For this entry we calculated the volume per atom and density of 18 crystals of three elements, using PBE+D3(BJ) as implemented in VASP 6.6.1. We list the mean atomic mass for reference only, since it comes from the formula and not from the calculations.

```
crystal   structure  mean atomic mass (u)  volume per atom (Å³)  density (g/cm³)
TaAsBr          R3m                 111.9                 21.57              8.6
TiTeSe       P6_3mc                  84.8                 23.75              5.9
Ta3SnS8        Imm2                  76.5                 19.56              6.5
BiSb3I12         R3                 131.1                 40.81              5.3
SbBrO          Pnma                  72.6                 20.96              5.7
PtWS4         P-6m2                  84.5                 18.05              7.8
VInSe4       Pmn2_1                  80.3                 22.02              6.1
CdPtCl6        R-3m                  65.0                 29.17              3.7
Bi4TeSe5       C2/m                 135.8                 29.11              7.7
Au4Br3Cl       Imm2                 132.9                 27.12              8.1
VSbSe4         P3m1                  81.4                 22.73              5.9
Si3Ge3N8       R-3m                  29.6                  9.21              5.3
LiGaCl4        C2/m                  36.4                 21.06              2.9
Sn5Se7S3         Cm                  82.8                 24.74              5.6
TaWSe4           Cm                 113.4                 20.37              9.2
Ta2ZnS4       P-3m1                  79.4                 16.86              7.8
AlB7As8        Imm2                  43.9                 18.38              4.0
ScGaO3         P3m1                  32.5                 11.86              4.6
```

No crystal in the table has a density above that of TaWSe4 (9.2 g/cm³) or below that of LiGaCl4 (2.9 g/cm³). There is a rough trend in the table: a higher mean atomic mass mostly comes with a higher density.

An exception to watch for is BiSb3I12. Its mean atomic mass of 131.1 u is above the 79.4 u of Ta2ZnS4, and still its density (5.3 g/cm³) is lower than that of Ta2ZnS4 (7.8 g/cm³). The lower density of BiSb3I12 compared with Ta2ZnS4, despite its heavier atoms, comes from the room they take up: 40.81 Å³ per atom against 16.86 Å³. Density is the mean atomic mass divided by the volume per atom, so nothing else is needed to explain it.